For 18 sheets that contain selenium, we calculated the energy above the bulk and ionisation energy with rVV10, using the unnamed plane-wave code. The results are collected in the table below.

```
crystal,form,energy above the bulk (J/m²),ionisation energy (eV)
In2SeS,2 layers,0.32,5.82
HfSe2,single layer,0.35,5.68
Al2Ge2Se5,2 layers,0.35,5.32
ScSiSe3,4 layers,0.37,6.26
Sc4Te5Se,single layer,0.37,5.36
Zr2Hf3SeS9,2 layers,0.38,6.33
Cr2SiGeSe6,2 layers,0.39,5.67
ZrSeS,2 layers,0.40,6.08
GeSnSb4Se8,single layer,0.40,5.46
BiSbTeSe2,single layer,0.43,5.82
PtGeSe2S2,single layer,0.43,6.06
PtSnSe4,single layer,0.46,5.60
WSe2,4 layers,0.48,5.00
Sb2Se3,2 layers,0.50,5.24
PtSe2,single layer,0.51,5.79
Bi4Se3S3,single layer,0.59,5.49
Sn3Se3S,2 layers,0.65,5.02
PbSeO3,2 layers,0.96,6.03
```

At the top of the range in energy above the bulk sits PbSeO3 with 0.96 J/m², and at the bottom In2SeS with 0.32 J/m². Sorting by the energy above the bulk does not put the ionisation energy in any recognisable order here.